Band gaps in a set of crystals of space group Amm2 that contain oxygen

This entry holds the band gaps of 8 crystals of space group Amm2 that contain oxygen, as calculated with PW91 in FLEUR. The crystal structures had been relaxed with PBEsol before these calculations. The mean atomic mass is not a calculated result. It follows directly from the formula. Calculations of this kind do not show whether all of these crystals can be made. Some of them exist only on paper.

| crystal | band gap (eV) | mean atomic mass (u) |
|---|---|---|
| BaTiO3 | 2.18 | 46.64 |
| NaNbO3 | 2.09 | 32.78 |
| KNbO3 | 1.99 | 36.00 |
| ZrHf2NbO8 | 0.00 | 55.76 |
| RbNbO3 | 2.21 | 45.27 |
| Hf2NbGeO8 | 0.00 | 54.21 |
| Hf2NbSnO8 | 0.00 | 58.05 |
| Hf2NbMoO8 | 0.00 | 56.15 |

For NaNbO3 2.09 eV, KNbO3 1.99 eV, RbNbO3 2.21 eV, only one element changes, moving down a group, but the band gap does not follow a single direction. There is a tendency for the band gap to go down as the mean atomic mass goes up, with some exceptions. For BaTiO3 and KNbO3 the order is different: BaTiO3 has the higher mean atomic mass (46.64 u versus 36.00 u), while its band gap (2.18 eV) is larger than that of KNbO3 (1.99 eV).